Films with (010) faces that contain phosphorus and their calculated density of states near the Fermi level and work function

The table below lists the density of states near the Fermi level and work function of 7 films with (010) faces that contain phosphorus, which we calculate with PBEsol in GPAW 26.7.0. The crystal structures come from an earlier relaxation with PBE.

```json
[
  {"crystal": "MoP2(010)", "crystal structure": "Cmc2_1", "film": "22.5 Å", "DOS within 0.2 eV of the Fermi level (states/eV per atom)": 0.22, "work function (eV)": 4.90},
  {"crystal": "HfMoP2(010)", "crystal structure": "Imm2", "film": "6.8 Å", "DOS within 0.2 eV of the Fermi level (states/eV per atom)": 0.67, "work function (eV)": 4.66},
  {"crystal": "Nb2AsP(010)", "crystal structure": "Imm2", "film": "8.6 Å", "DOS within 0.2 eV of the Fermi level (states/eV per atom)": 0.75, "work function (eV)": 4.62},
  {"crystal": "WP2(010)", "crystal structure": "Cmc2_1", "film": "5.6 Å", "DOS within 0.2 eV of the Fermi level (states/eV per atom)": 0.79, "work function (eV)": 5.04},
  {"crystal": "Ta2AsP(010)", "crystal structure": "Imm2", "film": "5.1 Å", "DOS within 0.2 eV of the Fermi level (states/eV per atom)": 0.82, "work function (eV)": 4.58},
  {"crystal": "Ba4Al2SbP(010)", "crystal structure": "–", "film": "10 Å, P at the surface", "DOS within 0.2 eV of the Fermi level (states/eV per atom)": 0.86, "work function (eV)": 2.68},
  {"crystal": "TaNbAsP(010)", "crystal structure": "Imm2", "film": "5.1 Å", "DOS within 0.2 eV of the Fermi level (states/eV per atom)": 0.98, "work function (eV)": 4.52}
]
```

On the whole, the work function falls as the density of states near the Fermi level rises, with some exceptions. WP2(010) and HfMoP2(010) go against this tendency: WP2(010) has the higher density of states near the Fermi level (0.79 states/eV per atom against 0.67 states/eV per atom), yet its work function is larger (5.04 eV against 4.66 eV).